Log entry: electron affinity and minimum direct gap of films with (11-20) faces

The numbers in this table are calculated, not measured: electron affinity and minimum direct gap for 10 films with (11-20) faces, from PBE runs in Quantum ESPRESSO.

| crystal | crystal structure | film | electron affinity (eV) | minimum direct gap (eV) |
|---|---|---|---|---|
| Cd2HgSeS2(11-20) | P3m1 | 4.3 Å | 4.11 | 1.690 |
| Sc2SeC(11-20) | P3m1 | 7.6 Å | 2.63 | 1.230 |
| InCuSeS(11-20) | R3m | 4.0 Å | 4.05 | 1.391 |
| AlIn4As4P(11-20) | R3m | 6.4 Å | 4.49 | 0.780 |
| ScAl2InN4(11-20) | R-3m | 6.2 Å | 4.35 | 0.204 |
| Ca2PI(11-20) | R-3m | 4.3 Å | 2.38 | 1.690 |
| InCuO2(11-20) | R-3m | 6.7 Å | 4.44 | 0.288 |
| GaCuS2(11-20) | P3m1 | 7.6 Å | 4.32 | 0.818 |
| Si3Sn(11-20) | R3m | 12.2 Å, H-capped | 3.64 | 0.912 |
| MgSnAs2(11-20) | R3m | 4.3 Å | 4.14 | 1.302 |

ScAl2InN4(11-20) and GaCuS2(11-20) have nearly the same electron affinity (4.35 eV and 4.32 eV) but clearly different minimum direct gaps: 0.204 eV and 0.818 eV. There is a general tendency for a larger electron affinity to come with a smaller minimum direct gap. Not every pair follows it. For Cd2HgSeS2(11-20) the electron affinity is 4.11 eV and for Sc2SeC(11-20) it is 2.63 eV, but the minimum direct gap of Cd2HgSeS2(11-20) (1.690 eV) is larger than that of Sc2SeC(11-20) (1.230 eV). AlIn4As4P(11-20) and ScAl2InN4(11-20) are another exception: AlIn4As4P(11-20) has the larger electron affinity (4.49 eV against 4.35 eV), yet its minimum direct gap is larger than that of ScAl2InN4(11-20) (0.780 eV against 0.204 eV). The 4 crystals that contain indium have a mean minimum direct gap of 0.666 eV. For the others the mean is 1.274 eV.